## Table of point defects in crystals that contain indium with maximum gap near the Fermi level, maximum shift of a host atom and outward shift of the neighbours

Below are 15 point defects in crystals that contain indium. The columns give their maximum gap near the Fermi level, maximum shift of a host atom and outward shift of the neighbours. These values come from PBE calculations in the unnamed plane-wave code.

| crystal | crystal structure | defect | max. gap near the Fermi level (eV) | max. shift of a host atom (Å) | mean outward shift of neighbours (Å) |
|---|---|---|---|---|---|
| Sc8Al2GaInN12 | P-1 | N vacancy (site 6 of 6), cell of 23 atoms | 0.3 | 0.07 | 0.062 |
| Sc7InN8 | C2/m | N vacancy (site 3 of 3), cell of 31 atoms | 0.5 | 0.26 | 0.049 |
| AlIn3P4 | P-43m | P-on-In antisite, cell of 32 atoms | 0.5 | 0.11 | -0.105 |
| AlIn2N3 | Cmc2_1 | N vacancy (next to 2 Al and 2 In), cell of 23 atoms | 1.0 | 0.22 | 0.018 |
| GaInCdSe4 | I-4 | In-on-Cd antisite, cell of 35 atoms | 1.0 | 0.04 | 0.041 |
| GaInN2 | Cm | N vacancy (site 6 of 6), cell of 35 atoms | 1.2 | 0.27 | -0.018 |
| AlGaIn2N4 | I-4 | N vacancy, cell of 31 atoms | 1.3 | 0.24 | 0.018 |
| LiInSnO4 | Pmc2_1 | In vacancy, cell of 27 atoms | 1.3 | 1.60 | 0.204 |
| Sc4AlInN6 | C2/m | In-on-Sc antisite (site 1 of 2), cell of 24 atoms | 1.3 | 0.07 | 0.051 |
| Sc3InN4 | C2/m | Sc vacancy (site 1 of 4), cell of 31 atoms | 1.3 | 0.19 | 0.164 |
| Al2InAs2P | Imm2 | Al-on-In antisite, cell of 30 atoms | 1.4 | 0.15 | -0.148 |
| ZnAlInSe4 | I-4 | In-on-Al antisite, cell of 35 atoms | 1.4 | 0.19 | 0.192 |
| Sc4In3N7 | C2/m | In-on-Sc antisite (site 1 of 2), cell of 28 atoms | 1.7 | 0.08 | 0.054 |
| AlGaIn2O6 | P-6m2 | Al-on-Ga antisite, cell of 40 atoms | 1.7 | 0.06 | -0.056 |
| Ga3InO6 | Cm | O vacancy (site 1 of 6), cell of 29 atoms | 1.7 | 0.24 | -0.055 |

Knowing the maximum shift of a host atom does not help to predict the outward shift of the neighbours for these crystals. The 3 crystals that contain oxygen have a mean maximum shift of a host atom of 0.63 Å. The remaining crystals average 0.16 Å. The maximum shift of a host atom ranges from 0.04 Å to 1.60 Å. The low end is the In-on-Cd antisite in GaInCdSe4. The high end is the In vacancy in LiInSnO4.